The table lists ionisation energy and net spin moment per atom for 10 single layers. All values were calculated with PBE in Quantum ESPRESSO.

| crystal | ionisation energy (eV) | net moment per atom (μB) |
|---|---|---|
| MnBiSbTe4 | 4.593 | 0.71 |
| MnSb2Te2Se2 | 4.981 | 0.71 |
| CrSiTe3 | 4.991 | 0.60 |
| CrMoSn2Te6 | 4.991 | 0.60 |
| CrSiTeS2 | 5.488 | 0.60 |
| MnPtSe2S2 | 5.638 | 0.50 |
| MnPtS4 | 6.190 | 0.50 |
| CrBr3 | 6.307 | 0.75 |
| Mn2CrO6 | 7.200 | 0.89 |
| CuF2 | 7.383 | 0.33 |

Knowing the ionisation energy of a crystal here says little about its net spin moment per atom.